### Computed values of substitution energy, distance to the site's neighbours and change in volume per atom for tin-doped crystals

The substitution energy, distance to the site's neighbours and change in volume per atom of 19 tin-doped crystals were obtained from SevenNet-0 calculations run in SevenNet, and the results are tabulated here.

| crystal | crystal structure | defect | substitution energy (eV) | mean distance to neighbours (Å) | change in volume (%) |
|---|---|---|---|---|---|
| InF3 | R-3c | Sn-doped, cell of 32 atoms | 0.105 | 2.02 | −0.400 |
| AlGa3Sb4 | Amm2 | Sn-doped, cell of 32 atoms | 0.389 | 2.66 | −0.031 |
| InSb | wurtzite | Sn-doped, cell of 36 atoms | 0.385 | 2.83 | −0.022 |
| AlIn3B2Sb6 | C222 | Sn-doped, cell of 24 atoms | 0.303 | 2.31 | 0.121 |
| Al3InO6 | R3 | Sn-doped, cell of 40 atoms | 0.853 | 2.14 | 0.238 |
| GaAs | Pa-3 | Sn-doped, cell of 64 atoms | 0.281 | 2.68 | 0.775 |
| Ta2Si | I4/mcm | Sn-doped, cell of 24 atoms | 1.979 | 3.10 | 0.811 |
| Si7Ge | P-43m | Sn-doped, cell of 32 atoms | 0.440 | 2.55 | 1.110 |
| Al3Pt2 | P-3m1 | Sn-doped, −0.8% biaxial strain in the (0001) plane, cell of 45 atoms | 1.199 | 2.92 | 1.113 |
| ScPd3 | Cu3Au type | Sn-doped, cell of 32 atoms | 0.050 | 2.87 | 1.162 |
| Al2AsP | P-3m1 | Sn-doped, cell of 48 atoms | 1.213 | 2.77 | 1.164 |
| Al10WMo | P312 | Sn-doped, cell of 36 atoms | 1.021 | 2.87 | 1.209 |
| FeAsS | P2_1/c | Sn-doped, cell of 36 atoms | 0.663 | 2.52 | 1.322 |
| Ga2Te5 | I4/m | Sn-doped, cell of 28 atoms | 0.422 | 2.83 | 1.349 |
| Sc3Al2N5 | R-3m | Sn-doped, cell of 40 atoms | 2.889 | 2.18 | 1.525 |
| AlGaIn2N4 | P3m1 | Sn-doped, cell of 32 atoms | 2.545 | 2.14 | 2.171 |
| Al4CuPt | R-3m | Sn-doped, cell of 24 atoms | 0.420 | 2.86 | 2.231 |
| TiAlO3 | R-3 | Sn-doped, cell of 40 atoms | 4.593 | 2.34 | 2.494 |
| AlBO3 | R-3c | Sn-doped, cell of 40 atoms | 5.120 | 2.12 | 3.877 |

The change in volume per atom ranged from −0.400 % for Sn-doped InF3 to 3.877 % for Sn-doped AlBO3. The change in volume per atom tended to follow the substitution energy. Crystals whose substitution energy was higher generally showed a larger change in volume per atom. The tendency did not hold for Sn-doped Ta2Si and Sn-doped Al4CuPt. Sn-doped Ta2Si had a substitution energy of 1.979 eV and a change in volume per atom of 0.811 %, while Sn-doped Al4CuPt had 0.420 eV and 2.231 %, so the higher substitution energy came with the smaller change in volume per atom. Averaged over the 3 crystals that contain antimony, the change in volume per atom was 0.023 %. For the rest it was 1.384 %. Energies of the defects, all neutral, were given for atoms exchanged with the pure elements.